# Comparison of mean nearest-neighbour distance and transverse speed of sound across crystals that contain tellurium

This page collects the mean nearest-neighbour distance and transverse speed of sound of 6 crystals that contain tellurium, as calculated with PBE in CP2K.

| crystal | structure | mean nearest-neighbour distance (Å) | transverse speed of sound (km/s) |
|---|---|---|---|
| CdTe | NiAs type | 3.091 | 1.06 |
| Pb6Te2Se3S | Cm | 2.976 | 1.35 |
| Cd3Hg2Te5 | R3m | 2.878 | 1.40 |
| Pb6TeSe3S2 | Cm | 2.951 | 1.44 |
| Li3NbTeS3 | R3m | 2.407 | 1.62 |
| MnTe | rock salt | 2.922 | 2.16 |

Of all the entries, CdTe comes out with the largest mean nearest-neighbour distance (3.091 Å) and Li3NbTeS3 with the smallest mean nearest-neighbour distance (2.407 Å). Broadly speaking, crystals whose mean nearest-neighbour distance is larger mostly have a lower transverse speed of sound. Comparing Pb6TeSe3S2 and Cd3Hg2Te5 shows an exception. The mean nearest-neighbour distance is larger for Pb6TeSe3S2 (2.951 Å) than for Cd3Hg2Te5 (2.878 Å). The transverse speed of sound, however, is higher for Pb6TeSe3S2 (1.44 km/s) than for Cd3Hg2Te5 (1.40 km/s).